## Volume per atom, formation energy, lattice parameter c and density of crystals of space group I-42d

For this part of the report, 6 crystals of space group I-42d were calculated with MS-B86bl in VASP, and their volume per atom, formation energy, lattice parameter c and density are given in the table.

```
crystal,volume per atom (Å³),formation energy (eV/atom),c (Å),density (g/cm³)
GaCuS2,18.9,-0.484,10.55,4.326
GaCuSe2,22.2,-0.406,11.18,5.440
MgSiAs2,23.9,-0.339,10.77,3.509
SiSnAs2,24.1,0.126,8.20,5.119
CaSiAs2,24.9,-0.585,8.39,3.641
SiPbAs2,25.3,0.064,8.36,6.332
```

I found that a larger lattice parameter c usually went together with a smaller volume per atom. This did not hold for GaCuSe2 and GaCuS2. The lattice parameter c of GaCuSe2 was larger, 11.18 Å against 10.55 Å, yet its volume per atom was larger, 22.2 Å³ against 18.9 Å³. The lattice parameter c ranged from 8.20 Å for SiSnAs2 to 11.18 Å for GaCuSe2.